# Crystals of three elements: net spin moment per atom, density and mean nearest-neighbour distance

The table below lists the net spin moment per atom, density and mean nearest-neighbour distance of 6 crystals of three elements, calculated with PBE in VASP.

```
crystal    structure  net moment per atom (μB)  density (g/cm³)  mean nearest-neighbour distance (Å)
Co21Pt2B6      Fm-3m                       0.9              9.7                                2.119
Co5Ag6Au        P3m1                       0.7             10.4                                2.640
TiNbO4        Pca2_1                       0.1              4.8                                1.941
LaNdO3          P3m1                       0.6              6.9                                2.398
FeI3O9          P6_3                       0.4              4.7                                1.852
CoCu2Ru      Heusler                       0.8              9.6                                2.529
```

There is a general tendency for the net spin moment per atom and the density to rise together, though not in every case. Co21Pt2B6 and Co5Ag6Au go against this. The net spin moment per atom of Co21Pt2B6 is larger (0.9 μB against 0.7 μB), but its density is lower than that of Co5Ag6Au (9.7 g/cm³ against 10.4 g/cm³). Measured volumes are usually slightly smaller than those from PBE, so the calculated densities tend to be slightly low.